Point defects in crystals that contain lithium compared by density of states near the Fermi level and defect formation energy

Calculations with PBEsol in GPAW give the density of states near the Fermi level and defect formation energy of the 11 point defects in crystals that contain lithium collected in the table.

| crystal | crystal structure | defect | DOS within 0.4 eV of the Fermi level (states/eV per atom) | defect formation energy (eV) |
|---|---|---|---|---|
| LiAl | Fd-3m | Li interstitial, cell of 33 atoms | 0.219 | 2.0 |
| LiMgPt4 | P-6 | Pt-on-Mg antisite, cell of 36 atoms | 0.628 | 1.8 |
| LiCoAs | P4/nmm | As-on-Li antisite, cell of 24 atoms | 0.627 | 1.7 |
| LiFeP | P4/nmm | Li vacancy, cell of 23 atoms | 0.710 | 1.7 |
| Li2CdGe2Sn | R3m | Li vacancy (10-fold site), cell of 23 atoms | 0.188 | 1.1 |
| LiHg | CsCl type | Hg vacancy, cell of 31 atoms | 0.312 | 1.0 |
| Li4RhH4 | I4/m | H vacancy, cell of 35 atoms | 0.141 | 1.0 |
| Li3Pb | Fm-3m | Li vacancy (next to 4 Li and 4 Pb), cell of 31 atoms | 0.337 | 0.7 |
| Li2AgSn | Heusler | Li-on-Sn antisite, cell of 32 atoms | 0.315 | 0.5 |
| Li3Cd | Fm-3m | Cd-on-Li antisite (next to 8 Li), cell of 32 atoms | 0.404 | 0.3 |
| Li2ZnPd4Sn | R-3m | Sn-on-Zn antisite, cell of 32 atoms | 0.390 | -0.4 |

In this table, defect formation energy and density of states near the Fermi level show no clear relation to each other. No crystal in the table exceeds the Li interstitial in LiAl in defect formation energy, which reaches 2.0 eV there, and none falls below the Sn-on-Zn antisite in Li2ZnPd4Sn, at -0.4 eV.

The defect energies are for neutral defects, with atoms exchanged with the pure elements.